# Calculated volume per atom and density for crystals of space group R-3c

For 11 crystals of space group R-3c, the volume per atom and density given below were obtained from SevenNet-0 calculations performed in SevenNet. The mean atomic mass is not a result of the calculations but follows directly from the chemical formula.

```json
[
  {"crystal": "Ni3B", "volume per atom (Å³)": 10.0, "density (g/cm³)": 7.771, "mean atomic mass (u)": 46.7},
  {"crystal": "LaAlO3", "volume per atom (Å³)": 11.1, "density (g/cm³)": 6.373, "mean atomic mass (u)": 42.8},
  {"crystal": "TeO3", "volume per atom (Å³)": 12.1, "density (g/cm³)": 6.027, "mean atomic mass (u)": 43.9},
  {"crystal": "GaBiO3", "volume per atom (Å³)": 12.0, "density (g/cm³)": 9.076, "mean atomic mass (u)": 65.3},
  {"crystal": "TiHgO3", "volume per atom (Å³)": 11.8, "density (g/cm³)": 8.311, "mean atomic mass (u)": 59.3},
  {"crystal": "ScNiO3", "volume per atom (Å³)": 10.1, "density (g/cm³)": 4.969, "mean atomic mass (u)": 30.3},
  {"crystal": "LuInO3", "volume per atom (Å³)": 14.0, "density (g/cm³)": 8.013, "mean atomic mass (u)": 67.6},
  {"crystal": "GdGaO3", "volume per atom (Å³)": 11.6, "density (g/cm³)": 7.899, "mean atomic mass (u)": 55.0},
  {"crystal": "Zr3O", "volume per atom (Å³)": 18.3, "density (g/cm³)": 6.572, "mean atomic mass (u)": 72.4},
  {"crystal": "LaInO3", "volume per atom (Å³)": 14.5, "density (g/cm³)": 6.911, "mean atomic mass (u)": 60.3},
  {"crystal": "ZnCO3", "volume per atom (Å³)": 9.8, "density (g/cm³)": 4.248, "mean atomic mass (u)": 25.1}
]
```

The volume per atom of Zr3O, 18.3 Å³, is the largest volume per atom in the set. At the other end lies ZnCO3, with 9.8 Å³. Crystals with a larger volume per atom tend to have a higher mean atomic mass. LaAlO3 and Ni3B depart from this tendency. LaAlO3 has the larger volume per atom (11.1 Å³ against 10.0 Å³), yet its mean atomic mass (42.8 u) is lower than that of Ni3B (46.7 u). Although the volume per atom of TeO3 (12.1 Å³) is close to that of GaBiO3 (12.0 Å³), the mean atomic mass is 43.9 u for TeO3 and 65.3 u for GaBiO3.